### Effective electron mass, effective hole mass and minimum direct gap of crystals of four elements

The effective electron mass, effective hole mass and minimum direct gap of 8 crystals of four elements were calculated with PBE in GPAW 26.7.0 and are listed below. The geometries used here come from a relaxation with LDA.

\begin{tabular}{lrrr}
\hline
crystal & electron mass (mₑ) & hole mass (mₑ) & minimum direct gap (eV) \\
\hline
AlGaIn4N6 (P3m1) & 0.1 & 0.18 & 0.4 \\
RbKSn2O3 (R-3m) & 0.2 & 0.17 & 0.9 \\
Mg2ZnCdO4 (P3m1) & 0.2 & 1.11 & 1.0 \\
LaAl2BiO6 (R32) & 0.3 & 1.62 & 3.0 \\
Ca2ZrPbO6 (P4/mmm) & 0.3 & 0.78 & 2.7 \\
BaZr2PbO6 (Pm) & 0.7 & 0.68 & 3.5 \\
Cs2RbTaS8 (I-42m) & 0.8 & 1.46 & 1.2 \\
Sc2TiZnO6 (R3) & 1.9 & 1.63 & 3.5 \\
\hline
\end{tabular}

Minimum direct gap and effective electron mass mostly rise together: a larger minimum direct gap usually means a larger effective electron mass. This does not hold for LaAl2BiO6 and Cs2RbTaS8. The minimum direct gap of LaAl2BiO6, 3.0 eV, exceeds the 1.2 eV of Cs2RbTaS8, but the effective electron mass of LaAl2BiO6 is smaller: 0.3 mₑ against 0.8 mₑ.